Using CP2K 2026.2 with PBE, we calculated the ionisation energy, electron affinity and band gap of 12 films with (11-20) faces. The table summarises these values. The crystal structures used here had been relaxed beforehand with PBEsol.

| crystal | crystal structure | film | ionisation energy (eV) | electron affinity (eV) | band gap (eV) |
|---|---|---|---|---|---|
| SnC(11-20) | wurtzite | 5.3 Å, H-capped | 4.81 | 1.651 | 3.16 |
| HfSiC2(11-20) | P3m1 | 8.3 Å | 3.87 | 2.917 | 0.96 |
| Si3Ge(11-20) | R3m | 5.8 Å, H-capped | 4.81 | 3.192 | 1.62 |
| Pb2SeS(11-20) | R-3m | 8.5 Å | 4.57 | 3.407 | 1.17 |
| Ga4InSb5(11-20) | R3m | 4.4 Å | 4.83 | 3.837 | 0.99 |
| In3SbAsP(11-20) | P3m1 | 8.7 Å | 4.86 | 3.940 | 0.92 |
| TaSi3C4(11-20) | P3m1 | 6.3 Å | 4.53 | 4.009 | 0.52 |
| ScAlTeC(11-20) | R3m | 15.2 Å | 4.57 | 4.075 | 0.49 |
| InBAs2(11-20) | P3m1 | 3.8 Å | 5.05 | 4.127 | 0.92 |
| MgGeN2(11-20) | P3m1 | 9.6 Å | 4.89 | 4.146 | 0.75 |
| GaAlAs2(11-20) | R3m | 12.1 Å | 5.14 | 4.196 | 0.95 |
| Mg3Zn5Ni2O10(11-20) | – | 8 Å, Ni at the surface | 5.20 | 4.886 | 0.31 |

For the band gap, the two extremes are SnC(11-20), at 3.16 eV, and Mg3Zn5Ni2O10(11-20), at 0.31 eV. Crystals with a larger band gap mostly have a smaller electron affinity, although this is a tendency rather than a strict rule. An exception appears with GaAlAs2(11-20) and TaSi3C4(11-20). The electron affinity of GaAlAs2(11-20) is larger (4.196 eV, against 4.009 eV for TaSi3C4(11-20)), even though GaAlAs2(11-20) has the larger band gap (0.95 eV, against 0.52 eV).